# Results for crystals of 5 elements: formation energy, volume per atom and estimated Vickers hardness

The table below holds the formation energy, volume per atom and estimated Vickers hardness of 16 crystals of 5 elements, obtained from PET-OMat-S calculations performed in UPET.

| crystal | formation energy (eV/atom) | volume per atom (Å³) | estimated Vickers hardness (GPa) |
|---|---|---|---|
| Al5Ga2InAs6P2 (Pm) | −0.4332 | 23.5 | 5.9 |
| Al3Ga2InAs5P (Cm) | −0.3896 | 24.1 | 5.7 |
| AlGa4InAs3P3 (P1) | −0.3573 | 23.1 | 5.8 |
| AlGa4InAs5P (Cm) | −0.3441 | 24.2 | 5.5 |
| Al2Ga2SbAs2P (Aem2) | −0.3401 | 24.4 | 5.6 |
| Al4GaInB2P8 (Pm) | −0.3364 | 18.9 | 7.9 |
| Al2Ga2SbAs2P (P2) | −0.3311 | 24.5 | 5.6 |
| Al2Ga3SbAs3P (Cm) | −0.3299 | 24.3 | 5.7 |
| Al3GaB2AsP5 (Cm) | −0.3129 | 17.9 | 8.8 |
| Al3GaIn2SbAs5 (Cm) | −0.3053 | 26.5 | 4.8 |
| AlGaIn8As8P2 (Pm) | −0.2497 | 27.8 | 4.3 |
| AlGa5Sb3As2P (Pm) | −0.2250 | 26.3 | 5.1 |
| Al2GaInSb3As (Pm) | −0.1751 | 30.0 | 4.0 |
| Al2Ga6In4Sb9As3 (Cm) | −0.1637 | 30.4 | 3.8 |
| Al3GaB2As5P (Cm) | −0.1600 | 19.6 | 7.6 |
| AlGa2In5As2N6 (Imm2) | −0.0613 | 17.0 | 7.0 |

With 8.8 GPa, Al3GaB2AsP5 shows the highest estimated Vickers hardness. Al2Ga6In4Sb9As3 shows the lowest, with 3.8 GPa. Crystals with a higher estimated Vickers hardness tend to have a smaller volume per atom. Al4GaInB2P8 departs from this trend: its estimated Vickers hardness of 7.9 GPa exceeds the 7.0 GPa of AlGa2In5As2N6, yet its volume per atom of 18.9 Å³ is larger than the 17.0 Å³ of AlGa2In5As2N6. The mean estimated Vickers hardness is 8.1 GPa among the 3 crystals that contain boron and 5.3 GPa among the others.